The density of states near the Fermi level and maximum atomic spin moment of 14 point defects in crystals that contain nickel were calculated with PBEsol in GPAW 26.7.0, and the results are collected in the following table.

```json
[
  {"crystal": "Al3CoNiIr", "crystal structure": "P4mm", "defect": "Co vacancy, cell of 23 atoms", "DOS within 0.4 eV of the Fermi level (states/eV per atom)": 0.4, "max. spin moment of an atom (μB)": 0.23},
  {"crystal": "CoNiSi2", "crystal structure": "Pmm2", "defect": "Ni vacancy, cell of 31 atoms", "DOS within 0.4 eV of the Fermi level (states/eV per atom)": 0.4, "max. spin moment of an atom (μB)": 0.25},
  {"crystal": "Ni3Pd", "crystal structure": "Cu3Au type", "defect": "16.7% Au", "DOS within 0.4 eV of the Fermi level (states/eV per atom)": 1.5, "max. spin moment of an atom (μB)": 0.80},
  {"crystal": "NiRu2", "crystal structure": "P-3m1", "defect": "25% Co", "DOS within 0.4 eV of the Fermi level (states/eV per atom)": 1.3, "max. spin moment of an atom (μB)": 1.50},
  {"crystal": "CoNiPd", "crystal structure": "P-3m1", "defect": "25% Zn", "DOS within 0.4 eV of the Fermi level (states/eV per atom)": 1.2, "max. spin moment of an atom (μB)": 1.85},
  {"crystal": "NiCu8Pt3", "crystal structure": "Pmmm", "defect": "6.25% Co", "DOS within 0.4 eV of the Fermi level (states/eV per atom)": 0.7, "max. spin moment of an atom (μB)": 1.88},
  {"crystal": "TiAlNi2", "crystal structure": "Heusler", "defect": "Fe-doped, cell of 32 atoms", "DOS within 0.4 eV of the Fermi level (states/eV per atom)": 0.8, "max. spin moment of an atom (μB)": 1.95},
  {"crystal": "CoNi2O3", "crystal structure": "P-3m1", "defect": "Co vacancy, cell of 23 atoms", "DOS within 0.4 eV of the Fermi level (states/eV per atom)": 1.0, "max. spin moment of an atom (μB)": 2.20},
  {"crystal": "Fe2CoNi", "crystal structure": "P4/mmm", "defect": "25% Ga", "DOS within 0.4 eV of the Fermi level (states/eV per atom)": 1.0, "max. spin moment of an atom (μB)": 2.37},
  {"crystal": "MnFe2Ni5", "crystal structure": "Cmmm", "defect": "25% Al", "DOS within 0.4 eV of the Fermi level (states/eV per atom)": 1.0, "max. spin moment of an atom (μB)": 2.66},
  {"crystal": "Fe2NiPd", "crystal structure": "P4/mmm", "defect": "12.5% Co", "DOS within 0.4 eV of the Fermi level (states/eV per atom)": 0.8, "max. spin moment of an atom (μB)": 2.72},
  {"crystal": "Fe3Co2Ni7", "crystal structure": "Pmmm", "defect": "14.3% Au", "DOS within 0.4 eV of the Fermi level (states/eV per atom)": 0.9, "max. spin moment of an atom (μB)": 2.82},
  {"crystal": "FeCoNiPt", "crystal structure": "Pmmm", "defect": "25% Pd", "DOS within 0.4 eV of the Fermi level (states/eV per atom)": 0.8, "max. spin moment of an atom (μB)": 2.86},
  {"crystal": "MnNi3", "crystal structure": "Cu3Au type", "defect": "16.7% Al", "DOS within 0.4 eV of the Fermi level (states/eV per atom)": 0.7, "max. spin moment of an atom (μB)": 3.15}
]
```

If we compare the density of states near the Fermi level with the maximum atomic spin moment, no clear pattern emerges from these crystals. The maximum atomic spin moment ranges from 0.23 μB for the Co vacancy in Al3CoNiIr up to 3.15 μB for MnNi3 with 16.7% Al.